Table 1 lists the minimum direct gap, ionisation energy and electron affinity of 11 films that contain magnesium. I calculated all values with HISS in the unnamed plane-wave code. For the geometries, I used structures relaxed beforehand with a different method, HSE06.

```
crystal            crystal structure    film  minimum direct gap (eV)  ionisation energy (eV)  electron affinity (eV)
Mg2ZnCdSe4(100)                I-42m   5.9 Å                    1.985                   6.928                   4.948
Mg2V2O7(110)                    C2/m   5.0 Å                    5.326                   9.319                   4.002
MgHgTe2(110)                   I-42d   9.1 Å                    2.503                   6.114                   3.611
Sr2MgSb2(100)                 Cmc2_1   7.1 Å                    0.886                   4.121                   3.235
MgZn2P2(11-20)                 P-3m1   3.9 Å                    2.469                   5.634                   3.165
MgTiO3(11-20)                    R3c   7.6 Å                    5.625                   8.698                   3.142
Mg2CdHgTe4(11-20)               P3m1   4.6 Å                    3.264                   6.295                   3.031
Mg2CdSeS2(100)                Cmc2_1   6.2 Å                    4.107                   7.053                   2.946
MgNiO3(0001)                     R-3   4.5 Å                    4.034                   6.324                   2.290
SrMg2As2(10-11)                P-3m1  16.9 Å                    2.514                   4.325                   2.002
La2MgHfO6(11-20)                 R-3   8.6 Å                    5.692                   7.173                   1.530
```

The ionisation energy and the minimum direct gap broadly go together in this table. A higher ionisation energy usually comes with a larger minimum direct gap. An exception is Mg2ZnCdSe4(100): its ionisation energy of 6.928 eV is higher than that of SrMg2As2(10-11) (4.325 eV), but its minimum direct gap is smaller, 1.985 eV compared with 2.514 eV. Of the crystals in the table, 4 contain oxygen. Their ionisation energy averages 7.879 eV, against 5.781 eV for all others. With ionisation energies of 6.928 eV and 7.053 eV, Mg2ZnCdSe4(100) and Mg2CdSeS2(100) are almost alike in this respect. Their minimum direct gaps, however, are distinctly different: 1.985 eV and 4.107 eV.